### Calculated density and volume per atom of crystals of four elements

The following table holds the density and volume per atom of 7 crystals of four elements. The values come from calculations in UPET 0.3.1 with PET-MAD-S 1.6. The column of mean atomic mass is derived from the formula alone. Whether each of these crystals can be made is not settled by such calculations, and some of them exist only on paper.

```
crystal,mean atomic mass (u),density (g/cm³),volume per atom (Å³)
MgCd2Te2S (Imm2),89,4.826,30.76
Sb2AsPF (C2/m),74,5.084,24.07
Nb2Al3CuRu4 (Amm2),73,8.486,14.37
Li2Ga2Se3S (Cm),53,3.919,22.37
ZrHfNb2O8 (Amm2),49,7.468,10.81
Al4SbAsP2 (Pm),46,3.273,23.25
LaYMgO4 (I4mm),45,5.933,12.64
```

MgCd2Te2S shows the largest volume per atom in the table, 30.76 Å³. The smallest volume per atom, 10.81 Å³, belongs to ZrHfNb2O8. The volume per atom and the mean atomic mass tend to rise together: where the volume per atom is larger, the mean atomic mass is mostly higher as well. The tendency does not hold for Al4SbAsP2 compared with Nb2Al3CuRu4. Although the volume per atom of Al4SbAsP2 is larger, at 23.25 Å³ against 14.37 Å³, its mean atomic mass of 46 u is lower than the 73 u of Nb2Al3CuRu4.